### Computed maximum atomic spin moment and defect formation energy of point defects in crystals that contain iron

Using r2SCAN in VASP 6.6.1, we calculated the maximum atomic spin moment and defect formation energy of 10 point defects in crystals that contain iron, which the table below summarizes.

```
crystal   crystal structure                                                defect  max. spin moment of an atom (μB)  defect formation energy (eV)
FeNi6Pt               Fm-3m                   Ni-on-Pt antisite, cell of 32 atoms                               3.3                          0.53
Fe7Pt                 Im-3m  Fe vacancy (next to 6 Fe and 2 Pt), cell of 31 atoms                               3.0                          1.86
FeP2                   Pnnm                           P vacancy, cell of 23 atoms                               0.4                          3.42
KFeSe2                 C2/c                          Fe vacancy, cell of 31 atoms                               3.4                          3.18
BiFeO3                  R3c                          Fe vacancy, cell of 29 atoms                               4.0                          5.34
NbFeSb         half-Heusler                          Nb vacancy, cell of 23 atoms                               1.9                          2.80
ThAl8Fe4             I4/mmm    Fe-on-Al antisite (14-fold site), cell of 26 atoms                               2.8                          0.58
AlFe2Mo              I4/mmm                          Al vacancy, cell of 31 atoms                               2.4                          3.30
ZrFe4P2            P4_2/mnm                   Fe-on-Zr antisite, cell of 28 atoms                               3.2                          3.81
FeNi                 P4/mmm                      O interstitial, cell of 33 atoms                               2.9                         −0.01
```

The Fe vacancy in BiFeO3 has the highest defect formation energy in the table, and the O interstitial in FeNi has the lowest defect formation energy. Ordering the crystals by defect formation energy does not produce a recognizable trend in the maximum atomic spin moment.

The defects carry no charge, and their energies assume exchange of atoms with the pure elements.